Computed lattice parameter c and volume per atom of crystals of space group Cc that contain nitrogen

The values in the table were obtained from PBEsol calculations in VASP and cover the lattice parameter c and volume per atom of 13 crystals of space group Cc that contain nitrogen.

| crystal | c (Å) | volume per atom (Å³) |
|---|---|---|
| Ga3Sb2N | 6.613 | 21.18 |
| SbNO | 5.263 | 20.10 |
| Ga3As2N | 6.356 | 18.10 |
| Ga3P2N | 6.210 | 16.69 |
| AlIn2N3 | 5.805 | 13.59 |
| AlGaSbN3 | 5.104 | 13.16 |
| Si3GeSn2N8 | 5.947 | 12.71 |
| Zn3GaBN4 | 5.315 | 12.40 |
| Hf2N2O | 5.787 | 12.30 |
| Si3Ge2SnN8 | 5.889 | 12.06 |
| Hf2SiN4 | 5.691 | 11.45 |
| Ga3AlN4 | 6.035 | 11.14 |
| AlB2N3 | 5.952 | 8.92 |

In this set, the volume per atom was largest for Ga3Sb2N, with 21.18 Å³, and smallest for AlB2N3, with 8.92 Å³. The volume per atom did not follow the lattice parameter c in any clear way across these crystals. We compared the 3 crystals that contain antimony with the rest: their mean volume per atom was 18.15 Å³, compared with 12.94 Å³ for the others.

We did not determine whether every crystal in the list can be made. Some of them exist only on paper, and calculations of this kind do not decide the question.